A computational survey of minimum direct gap, mean nearest-neighbour distance and surface energy in films with (110) faces

Using VASP at the PBE level, we have calculated the minimum direct gap, mean nearest-neighbour distance and surface energy of 19 films with (110) faces. The results are collected in the table below.

<table>
<tr><th>crystal</th><th>crystal structure</th><th>film</th><th>minimum direct gap (eV)</th><th>mean nearest-neighbour distance (Å)</th><th>surface energy (J/m²)</th></tr>
<tr><td>Mg2Pb(110)</td><td>antifluorite</td><td>4.9 Å</td><td>0.3</td><td>2.99</td><td>0.5</td></tr>
<tr><td>NbN(110)</td><td>I4_1md</td><td>5.1 Å</td><td>0.3</td><td>2.12</td><td>2.7</td></tr>
<tr><td>PtSnSe4(110)</td><td>Imma</td><td>8.2 Å</td><td>0.4</td><td>2.52</td><td>0.4</td></tr>
<tr><td>MgSnAs2(110)</td><td>I-42d</td><td>6.5 Å</td><td>0.6</td><td>2.61</td><td>0.6</td></tr>
<tr><td>BN(110)</td><td>zinc blende</td><td>3.8 Å</td><td>0.7</td><td>1.49</td><td>3.0</td></tr>
<tr><td>ZrSiO4(110)</td><td>F-43m</td><td>8.8 Å</td><td>0.9</td><td>1.68</td><td>1.4</td></tr>
<tr><td>BSb(110)</td><td>zinc blende</td><td>7.5 Å</td><td>1.0</td><td>2.24</td><td>1.2</td></tr>
<tr><td>ScAlN2(110)</td><td>P4/mmm</td><td>4.3 Å</td><td>1.0</td><td>2.05</td><td>1.0</td></tr>
<tr><td>AlAs(110)</td><td>zinc blende</td><td>10.0 Å</td><td>1.3</td><td>2.46</td><td>0.7</td></tr>
<tr><td>Cd3Se2S(110)</td><td>Cmc2_1</td><td>8.5 Å</td><td>1.6</td><td>2.57</td><td>0.3</td></tr>
<tr><td>CaO(110)</td><td>rock salt</td><td>3.4 Å</td><td>2.3</td><td>2.17</td><td>1.2</td></tr>
<tr><td>TlI(110)</td><td>rock salt</td><td>15.1 Å</td><td>2.4</td><td>3.41</td><td>0.1</td></tr>
<tr><td>Mg3Zn2O5(110)</td><td>I4/mmm</td><td>6.4 Å</td><td>2.5</td><td>2.12</td><td>0.8</td></tr>
<tr><td>Mg3ZnO4(110)</td><td>P4/mmm</td><td>4.3 Å</td><td>2.7</td><td>2.12</td><td>0.8</td></tr>
<tr><td>ZnBeO2(110)</td><td>I-42d</td><td>9.1 Å</td><td>2.8</td><td>1.70</td><td>1.0</td></tr>
<tr><td>Si2N2O(110)</td><td>Cmc2_1</td><td>4.7 Å</td><td>3.5</td><td>1.64</td><td>1.8</td></tr>
<tr><td>SiO2(110)</td><td>I-42d</td><td>10.7 Å</td><td>3.7</td><td>1.60</td><td>1.9</td></tr>
<tr><td>Lu2Si2O7(110)</td><td>C2/m</td><td>10.7 Å</td><td>4.0</td><td>1.74</td><td>0.9</td></tr>
<tr><td>K2BrCl(110)</td><td>P4/mmm</td><td>6.6 Å</td><td>4.6</td><td>3.20</td><td>0.1</td></tr>
</table>

Among the 4 crystals that contain nitrogen, the mean surface energy is 2.1 J/m². The remaining crystals have a mean of 0.8 J/m². The mean nearest-neighbour distance and the surface energy broadly move in opposite directions: where the former is larger, the latter is usually lower. NbN(110) and ZnBeO2(110) run counter to this tendency. The mean nearest-neighbour distance of NbN(110) (2.12 Å) exceeds that of ZnBeO2(110) (1.70 Å), whereas the surface energy of NbN(110) (2.7 J/m²) is higher than that of ZnBeO2(110) (1.0 J/m²).